This table contains 16 crystals that contain iron. Their degree of spin polarisation near the Fermi level and net spin moment per atom were computed with LDA in CP2K 2026.2. The geometries were taken from an earlier relaxation with PBEsol.

```
crystal,structure,degree of spin polarisation (%),net moment per atom (μB)
Fe2MoB4,Immm,65,0.203
Fe2Mo2N,P4/mmm,27,0.244
AlFe2B2,Cmmm,13,0.521
FeGe,P2_13,74,0.527
FeB,I4_1/amd,71,0.685
BiFeO3,R3m,56,0.688
ZrGa2Fe2,I4/mmm,10,0.852
FeSn,P6/mmm,26,0.950
Fe3Ge2,P-6m2,32,1.138
FePb,P2_13,57,1.213
AlFe3H,Pm-3m,85,1.230
FeF2,rutile,100,1.333
GaFe6Ge2,P-62m,54,1.423
VFe4,Fmmm,29,1.637
Fe3Sn,Fm-3m,45,1.661
Fe4Co,I4/m,0,2.358
```

Values of degree of spin polarisation near the Fermi level extend from 0 %, calculated for Fe4Co, up to 100 %, calculated for FeF2. The net spin moment per atom and the degree of spin polarisation near the Fermi level vary largely independently of each other in the table.